Computed densities of states near the Fermi level of crystals of four elements

The table lists the densities of states near the Fermi level of 11 crystals of four elements, calculated with optB88-vdW in VASP 6.6.1. Structural relaxation had been performed beforehand with r2SCAN. The mean atomic mass was not a result of the calculations but followed from the chemical formula.

| crystal | mean atomic mass (u) | DOS within 0.2 eV of the Fermi level (states/eV per atom) |
|---|---|---|
| Zr2Si3Sn2C3 (P3m1) | 54 | 0.546 |
| Ti2VCN2 (P3m1) | 31 | 0.476 |
| Ti2PdPtSi4 (Pm) | 64 | 0.432 |
| Zr2VCN2 (P3m1) | 46 | 0.418 |
| Hf2VCN2 (P3m1) | 75 | 0.387 |
| HfTaVN3 (P-6) | 75 | 0.355 |
| HfTiNb2C4 (R3m) | 58 | 0.316 |
| ZnCu2PbSe4 (I-4) | 89 | 0.309 |
| Sr2CuWO6 (I4/m) | 52 | 0.300 |
| TiNbSi3Ge (C2) | 50 | 0.271 |
| TaNbVN3 (P-6) | 61 | 0.259 |

Of the crystals listed, Zr2Si3Sn2C3 had the highest density of states near the Fermi level (0.546 states/eV per atom) and TaNbVN3 the lowest (0.259 states/eV per atom). Within this set of crystals, the density of states near the Fermi level showed no clear dependence on the mean atomic mass. The 3 crystals that contain niobium had a mean density of states near the Fermi level of 0.282 states/eV per atom, compared with 0.403 states/eV per atom for the others. In the series Ti2VCN2 0.476 states/eV per atom, Zr2VCN2 0.418 states/eV per atom, Hf2VCN2 0.387 states/eV per atom, where only one element changed down its group, the density of states near the Fermi level dropped with each step. Calculations of this kind did not establish whether all of these crystals can be made, and some exist only on paper.